**Ionisation energy, electron affinity and minimum direct gap for films that contain aluminium**

This data set lists the ionisation energy, electron affinity and minimum direct gap of 11 films that contain aluminium. All values were calculated with PBE0@PBE in GPAW. All structures were relaxed with PBEsol in an earlier step, and were not relaxed again for these calculations.

```
crystal          crystal structure    film  ionisation energy (eV)  electron affinity (eV)  minimum direct gap (eV)
AlGa2As3(010)                 Imm2  12.1 Å                     5.8                   3.635                    2.690
Al2In2As3P(010)                 Cm  10.3 Å                     5.9                   3.777                    2.505
AlSb(10-10)               wurtzite   3.8 Å                     5.9                   2.704                    3.470
AlGaSbP(11-20)                 R3m   4.1 Å                     6.1                   3.066                    3.023
Li3Al2GaO6(100)               C2/m   4.3 Å                     6.2                   1.575                    4.665
Al2GaP3(11-20)                P3m1   7.7 Å                     6.4                   3.787                    2.904
GaAlN2(11-20)                 P3m1   4.7 Å                     6.7                   3.123                    3.571
AlGa2N3(11-20)                P3m1   9.5 Å                     7.0                   3.141                    3.925
Al4GeO8(001)                  C2/m   7.6 Å                     8.3                   3.940                    4.406
Al2O3(11-20)                  R-3c   4.8 Å                     8.4                   2.947                    5.482
AlNO4(100)                    P2_1  11.6 Å                     8.5                   3.854                    4.687
```

Al2O3(11-20) has the largest minimum direct gap of all entries, at 5.482 eV. At the other end is Al2In2As3P(010), with 2.505 eV. There is a broad tendency for a larger minimum direct gap to go with a higher ionisation energy. The trend does not hold for AlSb(10-10) and Al2GaP3(11-20). Although AlSb(10-10) has the larger minimum direct gap of the two (3.470 eV versus 2.904 eV), its ionisation energy of 5.9 eV is lower than that of Al2GaP3(11-20) (6.4 eV). For Li3Al2GaO6(100) and AlNO4(100), the minimum direct gap is much the same, 4.665 eV as against 4.687 eV. The ionisation energy is not: 6.2 eV for Li3Al2GaO6(100) and 8.5 eV for AlNO4(100). The 4 crystals that contain oxygen have a mean minimum direct gap of 4.810 eV. For the remaining entries the mean is 3.155 eV.